Here are density of states near the Fermi level and work function for 18 films with (001) faces. All values come from PBE calculations run in VASP. The structures used here were relaxed with PBEsol first.

```
crystal         crystal structure                     film  DOS within 0.2 eV of the Fermi level (states/eV per atom)  work function (eV)
Ti(001)                       fcc                    4.1 Å                                                      1.392                 4.0
CoNi2CuIr(001)                  –  12 Å, Ir at the surface                                                      1.300                 5.4
InTe(001)               rock salt                   18.5 Å                                                      0.448                 4.2
TiSi2(001)                   Fddd                    4.2 Å                                                      0.804                 4.0
Al2CoNi(001)                 P2_1                    4.6 Å                                                      0.750                 4.6
YSb(001)                rock salt                    9.2 Å                                                      0.132                 3.9
Al4Ni3(001)                  C2/m                   13.6 Å                                                      0.505                 4.4
IrO2(001)                  rutile                    9.5 Å                                                      0.661                 5.0
Ta2NbC3(001)                 Immm                   18.9 Å                                                      0.378                 4.2
Nb(001)                       bcc                   11.4 Å                                                      1.189                 3.5
Co3Ni(001)                      –  14 Å, Ni at the surface                                                      1.212                 4.8
CoCuTe4(001)               P2_1/c                    9.5 Å                                                      0.670                 4.5
WGe2(001)                  I4/mmm                    4.1 Å                                                      1.242                 4.5
CoNiSi4(001)                 C2/m                   12.9 Å                                                      0.367                 5.0
NbC(001)                rock salt                    4.4 Å                                                      0.357                 3.4
ScBi(001)               rock salt                   14.9 Å                                                      0.176                 4.1
Ti2N(001)                  rutile                    7.5 Å                                                      0.942                 3.2
AlAu2(001)                 I4/mmm                    8.8 Å                                                      0.311                 4.7
```

The work function of CoNi2CuIr(001) is largest in the table at 5.4 eV, while that of Ti2N(001) is smallest at 3.2 eV. Knowing the work function here doesn't tell you much about the density of states near the Fermi level. Splitting the table: the 5 crystals that contain cobalt average 4.9 eV in work function, the rest 4.1 eV.